Elastic constant C13, lattice parameter a and minimum optical phonon frequency of crystals of space group P3m1 that contain carbon from calculation

The following table gives elastic constant C13, lattice parameter a and minimum optical phonon frequency for 8 crystals of space group P3m1 that contain carbon. The values were obtained with PET-OMAD-S, as implemented in UPET.

```
crystal	C13 (GPa)	a (Å)	min. optical phonon at Γ (cm⁻¹)
Ge5C3	21	3.16	35.1
Hf2Si4Ge3C3	97	3.68	34.9
VSi3C4	98	3.09	76.4
TaSi5C6	105	3.12	57.0
HfWC	142	3.11	113.3
Nb3VSiC3	176	3.10	64.5
TaVWC3	246	3.06	85.2
HfMo2CN2	257	3.08	102.2
```

The minimum optical phonon frequency and the elastic constant C13 tend to rise together: a higher minimum optical phonon frequency usually comes with a higher elastic constant C13. HfWC does not follow this tendency: its minimum optical phonon frequency is higher than that of TaVWC3 (113.3 cm⁻¹ compared with 85.2 cm⁻¹), yet its elastic constant C13 is lower (142 GPa compared with 246 GPa). Crystals that contain silicon, 4 in this table, reach a mean minimum optical phonon frequency of 58.2 cm⁻¹. The remaining crystals have a mean of 84.0 cm⁻¹.